## Calculated maximum gap near the Fermi level and defect formation energy for sulfur interstitials

The maximum gap near the Fermi level and defect formation energy shown here were obtained from PBEsol calculations in VASP for 13 sulfur interstitials.

<table>
<tr><th>crystal</th><th>crystal structure</th><th>defect</th><th>max. gap near the Fermi level (eV)</th><th>defect formation energy (eV)</th></tr>
<tr><td>Pb5SeS4</td><td>R-3m</td><td>S interstitial, cell of 31 atoms</td><td>0.3</td><td>1.33</td></tr>
<tr><td>Pb5Se2S3</td><td>R-3m</td><td>S interstitial, cell of 31 atoms</td><td>0.4</td><td>1.28</td></tr>
<tr><td>Cd4Se3S</td><td>P3m1</td><td>S interstitial, cell of 33 atoms</td><td>0.4</td><td>1.22</td></tr>
<tr><td>Cd3SeS2</td><td>P3m1</td><td>S interstitial, cell of 37 atoms</td><td>0.5</td><td>1.39</td></tr>
<tr><td>ZnCd6S7</td><td>Cm</td><td>S interstitial, cell of 29 atoms</td><td>0.7</td><td>1.44</td></tr>
<tr><td>Zn6TeSeS4</td><td>P3m1</td><td>S interstitial, cell of 37 atoms</td><td>0.7</td><td>1.59</td></tr>
<tr><td>Sc2SO2</td><td>P6_3/mmc</td><td>S interstitial, cell of 31 atoms</td><td>0.8</td><td>3.89</td></tr>
<tr><td>SrMg2CS</td><td>P3m1</td><td>S interstitial, cell of 31 atoms</td><td>1.0</td><td>−0.37</td></tr>
<tr><td>Zn3CdSeS3</td><td>Cm</td><td>S interstitial, cell of 33 atoms</td><td>1.1</td><td>1.95</td></tr>
<tr><td>Zn2SeS</td><td>R3m</td><td>S interstitial, cell of 29 atoms</td><td>1.6</td><td>1.82</td></tr>
<tr><td>Zn2BeCdS4</td><td>P3m1</td><td>S interstitial, cell of 33 atoms</td><td>1.7</td><td>1.37</td></tr>
<tr><td>ZnGa2S4</td><td>I-4</td><td>S interstitial, cell of 36 atoms</td><td>1.8</td><td>1.94</td></tr>
<tr><td>BaNa2S2</td><td>P-3m1</td><td>S interstitial, cell of 31 atoms</td><td>2.5</td><td>0.61</td></tr>
</table>

Across the table, the defect formation energy did not follow the maximum gap near the Fermi level in any clear way. Of all the crystals in the table, the S interstitial in BaNa2S2 had the largest maximum gap near the Fermi level (2.5 eV), and the S interstitial in Pb5SeS4 had the smallest maximum gap near the Fermi level (0.3 eV). For the 7 crystals that contain selenium, the mean maximum gap near the Fermi level came to 0.7 eV, compared with 1.4 eV for all the others.

The defect energies were for neutral defects, with atoms exchanged with the pure elements.